Crystals of the CsCl type: Fermi velocity and net spin moment per atom from calculation

The table lists the calculated Fermi velocity and net spin moment per atom of 10 crystals of the CsCl type, obtained at the PBE level with Quantum ESPRESSO 7.5. All crystal structures had been relaxed beforehand using PBEsol. The average atomic mass came from the formula alone, not from the calculations.

| crystal | mean atomic mass (u) | mean Fermi velocity (×10⁵ m/s) | net moment per atom (μB) |
|---|---|---|---|
| FeCo | 57.4 | 4.0 | 2.26 |
| MnNi | 56.8 | 3.5 | 2.15 |
| FeRh | 79.4 | 3.1 | 2.11 |
| MnRh | 78.9 | 4.1 | 2.04 |
| MnHg | 127.8 | 4.1 | 1.90 |
| FePt | 125.5 | 3.2 | 1.72 |
| CoRh | 80.9 | 3.1 | 1.57 |
| MnZn | 60.2 | 3.2 | 1.41 |
| MnAl | 41.0 | 2.7 | 0.94 |
| CrNi | 55.3 | 2.0 | 0.00 |

At one end of the range was FeCo, with a net spin moment per atom of 2.26 μB. At the other was CrNi, with 0.00 μB. The net spin moment per atom and the Fermi velocity tended to go up together in this table. One exception was MnNi compared with MnHg. Its net spin moment per atom was larger, at 2.15 μB versus 1.90 μB, but its Fermi velocity, at 3.5 ×10⁵ m/s, was lower than the 4.1 ×10⁵ m/s of MnHg. The 3 crystals that contain iron had a mean net spin moment per atom of 2.03 μB, the rest one of 1.43 μB.